**The elastic constant C13, heat capacity at 300 K and elastic constant C11 of crystals that contain yttrium**

For 13 crystals that contain yttrium we have calculated the elastic constant C13, heat capacity at 300 K and elastic constant C11 with PBEsol, using Quantum ESPRESSO, and the results are collected in the following table.

```
crystal	C13 (GPa)	isobaric heat capacity at 300 K (J/(K·mol of atoms))	C11 (GPa)
YRu3B2 (P6/mmm)	151.12	21.63	381.9
YRu2Si2 (I4/mmm)	111.75	22.44	275.7
YTaO4 (I4_1/amd)	86.13	19.44	242.5
YRu2Ge2 (I4/mmm)	116.00	23.84	222.2
YCu5 (P6/mmm)	97.18	24.44	192.7
RbYO2 (R-3m)	36.22	22.14	192.7
YScN2 (R3m)	92.42	19.61	191.4
YCuO2 (R-3m)	96.08	20.30	190.0
YAg2 (I4/mmm)	69.07	25.18	106.6
RbYS2 (R-3m)	26.20	23.90	90.3
KYSe2 (R-3m)	21.93	24.59	79.3
RbYTe2 (R-3m)	19.21	24.95	55.5
CsYTe2 (R-3m)	19.73	24.95	51.3
```

We can see a general tendency here: where the elastic constant C11 is higher, the heat capacity at 300 K is mostly lower. YRu2Si2 is one case that doesn't fit. Its elastic constant C11 of 275.7 GPa is higher than the 191.4 GPa of YScN2. Its heat capacity at 300 K of 22.44 J/(K·mol of atoms) is higher than the 19.61 J/(K·mol of atoms) of YScN2.

The heat capacity at 300 K ranges from 19.44 J/(K·mol of atoms) for YTaO4 up to 25.18 J/(K·mol of atoms) for YAg2. For the 3 crystals that contain oxygen, the mean heat capacity at 300 K is 20.63 J/(K·mol of atoms), and for all the others it is 23.55 J/(K·mol of atoms).